The following table holds calculated values. It gives the basal-plane lattice thermal conductivity at 300 K, minimum optical phonon frequency and volume per atom for 12 crystals of space group R3m that contain sulfur. The calculations used r2SCAN in the unnamed plane-wave code. Mean atomic mass comes directly from the formula. The calculations do not produce it.

\begin{tabular}{lrrrr}
\hline
crystal & mean atomic mass (u) & basal-plane lattice thermal conductivity at 300 K (W/(m K)) & min. optical phonon at Γ (cm⁻¹) & volume per atom (Å³) \\
\hline
CuGeAsS & 61 & 15.27 & 66.3 & 20.0 \\
Zn5Cd2S7 & 55 & 10.09 & 28.9 & 21.1 \\
Zn5TeSeS3 & 63 & 11.35 & 37.0 & 21.9 \\
Zn5Se4S & 67 & 15.35 & 39.2 & 22.1 \\
Zn2CdHgS4 & 72 & 2.09 & 24.7 & 22.5 \\
Al4CdAs4S & 55 & 25.65 & 41.7 & 23.3 \\
Zn2TeS & 73 & 10.26 & 54.9 & 23.9 \\
Zn5Te2Se2S & 77 & 9.95 & 33.3 & 24.4 \\
Mg2Cd2TeS3 & 62 & 6.11 & 26.2 & 26.2 \\
Cd5TeSeS3 & 86 & 4.48 & 22.4 & 27.9 \\
Cd5Se4S & 91 & 6.96 & 24.4 & 28.1 \\
Cd5Te2Se2S & 101 & 4.19 & 21.1 & 30.6 \\
\hline
\end{tabular}

The highest minimum optical phonon frequency belongs to CuGeAsS. The lowest minimum optical phonon frequency belongs to Cd5Te2Se2S. As a rule, a higher basal-plane lattice thermal conductivity at 300 K goes with a higher minimum optical phonon frequency in this table. Compare Zn5Se4S with Zn2TeS. The basal-plane lattice thermal conductivity at 300 K is higher for Zn5Se4S (15.35 W/(m K) against 10.26 W/(m K)). The minimum optical phonon frequency is lower for Zn5Se4S (39.2 cm⁻¹ against 54.9 cm⁻¹). This runs against the tendency. The mean minimum optical phonon frequency is 27.1 cm⁻¹ for the 7 crystals that contain cadmium. It is 46.1 cm⁻¹ for all other crystals. Zn5Cd2S7 has a basal-plane lattice thermal conductivity at 300 K of 10.09 W/(m K), close to the 10.26 W/(m K) of Zn2TeS. Its minimum optical phonon frequency of 28.9 cm⁻¹ is clearly apart from the 54.9 cm⁻¹ of Zn2TeS.